The table lists the density and volume per atom of 8 crystals that contain silver, calculated with PBEsol in the unnamed plane-wave code. The mean atomic mass is not a calculated result. It follows directly from the formula. Whether all of these crystals can be made is not shown by such calculations. Some exist only on paper.

```
crystal	structure	mean atomic mass (u)	density (g/cm³)	volume per atom (Å³)
LiNb2AgN3F3	C2	40	5.151	12.884
GaAgSe2	P-4m2	84	5.732	24.300
CdAg2SnTe3S	P1	108	5.907	30.281
GaAgTeSe	I2_12_12_1	96	5.913	26.971
GaAg2BTe2Se2	C2	89	6.155	23.922
Ni3Ag3Sn2	Pmm2	92	10.020	15.270
Co8CuAg2Ir	Pm	79	10.935	11.932
NiCu4Ag2Pt	P4/mmm	90	11.569	12.984
```

- The volume per atom ranges from 11.932 Å³ for Co8CuAg2Ir to 30.281 Å³ for CdAg2SnTe3S.
- Compared pair by pair, the crystal whose mean atomic mass is higher usually has the larger volume per atom too.
- Ni3Ag3Sn2 and GaAgSe2 run counter to this tendency. The mean atomic mass of Ni3Ag3Sn2 (92 u) exceeds that of GaAgSe2 (84 u), whereas the volume per atom of Ni3Ag3Sn2 (15.270 Å³) is smaller than that of GaAgSe2 (24.300 Å³).
- For the 3 entries that contain tellurium, the mean volume per atom comes to 27.058 Å³. The other entries average 15.474 Å³.
- Similar mean atomic masses do not guarantee similar volumes per atom: GaAg2BTe2Se2 has 89 u and 23.922 Å³, NiCu4Ag2Pt has 90 u and 12.984 Å³.